Listed below are the bulk modulus, lattice parameter a and maximum zone-centre phonon frequency without LO shift of 6 crystals of space group P6/mmm that contain mercury, as obtained from calculations at the PBEsol level with VASP. The mean atomic mass given in the table is not a calculated quantity. It follows directly from the chemical formula.

| crystal | bulk modulus (GPa) | a (Å) | mean atomic mass (u) | max. phonon at Γ, no LO shift (cm⁻¹) |
|---|---|---|---|---|
| Hg2Pb | 53 | 5.07 | 202.79 | 96 |
| NaHg2 | 33 | 5.06 | 141.39 | 127 |
| CaHg2 | 46 | 4.90 | 147.09 | 128 |
| YHg2 | 77 | 4.85 | 163.36 | 137 |
| CaHg5 | 44 | 5.77 | 173.84 | 157 |
| LiHgC12 | 95 | 4.29 | 25.12 | 1411 |

The lattice parameter a ranges from 4.29 Å for LiHgC12 to 5.77 Å for CaHg5. For most pairs of crystals in the table, the one with the larger lattice parameter a has the lower bulk modulus.

An exception is Hg2Pb. Its lattice parameter a (5.07 Å) is larger than that of NaHg2 (5.06 Å), yet its bulk modulus, 53 GPa, is higher than the 33 GPa of NaHg2. A comparison of CaHg2 and YHg2 shows that a nearly equal lattice parameter a (4.90 Å, 4.85 Å) can go with a clearly different bulk modulus (46 GPa, 77 GPa).